For 7 crystals of space group Cm we calculated the band gap and effective hole mass with PBEsol+D3, using GPAW 26.7.0, and collected the results in the table below. The atomic positions and cell shapes were taken from a prior relaxation with PBEsol. No calculation went into the mean atomic mass. It is derived from the formula of each crystal. Whether all of these crystals can be made is not something these calculations show. A few of them exist only on paper.

| crystal | mean atomic mass (u) | band gap (eV) | hole mass (mₑ) |
|---|---|---|---|
| Al3GaBi2SbP | 90 | 0.3 | 0.07 |
| AlGa5As3P3 | 58 | 1.1 | 0.18 |
| Al6SbAs4P | 51 | 1.2 | 0.24 |
| Al5GaAs3P3 | 44 | 1.3 | 0.27 |
| Al4AsP3 | 34 | 1.3 | 0.32 |
| Al7InN8 | 26 | 2.6 | 0.94 |
| Al7GaN8 | 23 | 3.8 | 0.72 |

The effective hole mass ranges from 0.07 mₑ for Al3GaBi2SbP to 0.94 mₑ for Al7InN8. The effective hole mass and the mean atomic mass mostly move in opposite directions: a larger effective hole mass usually comes with a lower mean atomic mass. Al7InN8 and Al7GaN8 go against this tendency. Al7InN8 has the larger effective hole mass of the two (0.94 mₑ against 0.72 mₑ), yet its mean atomic mass (26 u) is higher than that of Al7GaN8 (23 u). If you separate the 4 crystals that contain arsenic from the others, their mean effective hole mass is 0.25 mₑ, against 0.58 mₑ for the remainder.